This table gives calculated values of the bulk modulus, minimum optical phonon frequency and volume per atom for 10 crystals of space group P4/mmm. The calculations used MACE-MPA-0 and were carried out in MACE 0.3.16.

| crystal | bulk modulus (GPa) | min. optical phonon at Γ (cm⁻¹) | volume per atom (Å³) |
|---|---|---|---|
| Ba2MnNiO6 | 98 | -146.54 | 13.08 |
| ScNbC2 | 228 | 155.10 | 11.93 |
| Ti2ZnAg | 117 | 95.14 | 16.49 |
| Sr3Hf2NbO9 | 164 | -38.36 | 14.00 |
| Ti2CoMo | 160 | 116.41 | 14.47 |
| NaLaNb2O6 | 186 | -104.74 | 13.26 |
| InAgO | 83 | -153.08 | 17.28 |
| SrFe2SnO6 | 164 | -171.38 | 12.01 |
| V3Zn8Ag | 115 | 83.18 | 14.51 |
| Ti2AlGa | 125 | 142.73 | 15.91 |

The volume per atom ranges from 11.93 Å³ for ScNbC2 to 17.28 Å³ for InAgO. Crystals with a larger volume per atom generally have a lower bulk modulus, although the relation is not strict. A counterexample is provided by Ti2CoMo and Ba2MnNiO6. With a volume per atom of 14.47 Å³, Ti2CoMo exceeds the 13.08 Å³ of Ba2MnNiO6 in this respect, yet its bulk modulus is higher: 160 GPa, as opposed to 98 GPa for Ba2MnNiO6. The phonon frequencies are tabulated with imaginary values shown as negative. An imaginary frequency signifies that this form of the structure is not stable.